The table lists the linear thermal expansion coefficient at 300 K, shear modulus and transverse speed of sound of 10 crystals that contain niobium, as calculated with PET-OMAD-S in UPET.

```
crystal  structure  linear thermal expansion at 300 K (×10⁻⁶/K)  shear modulus (GPa)  transverse speed of sound (km/s)
Zr2NbB6       R-3m                                          7.2                199.5                             5.553
NbCo2Rh     P4/mmm                                          3.9                136.5                             3.622
NbVIr6       Fm-3m                                          7.8                202.3                             3.260
Nb3Rh        Pm-3n                                          7.4                 73.0                             2.772
NbPt          Pmma                                          8.3                 99.7                             2.576
TiNbMo2       Cmmm                                          6.8                 48.2                             2.351
NbW          Fd-3m                                          5.7                 67.0                             2.193
TaNbMo2    Heusler                                          6.8                 54.0                             2.133
TiNbH4      P4/mmm                                          8.4                 22.6                             2.027
Nb3Mo        Fm-3m                                          7.0                 36.6                             1.994
```

Crystals with a higher shear modulus tend to have a higher transverse speed of sound as well. One exception is given by NbVIr6, whose shear modulus (202.3 GPa) is higher than that of Zr2NbB6 (199.5 GPa) while its transverse speed of sound (3.260 km/s) is lower than that of Zr2NbB6 (5.553 km/s). The 3 crystals that contain molybdenum have a mean shear modulus of 46.3 GPa. For the others, the mean is 114.4 GPa.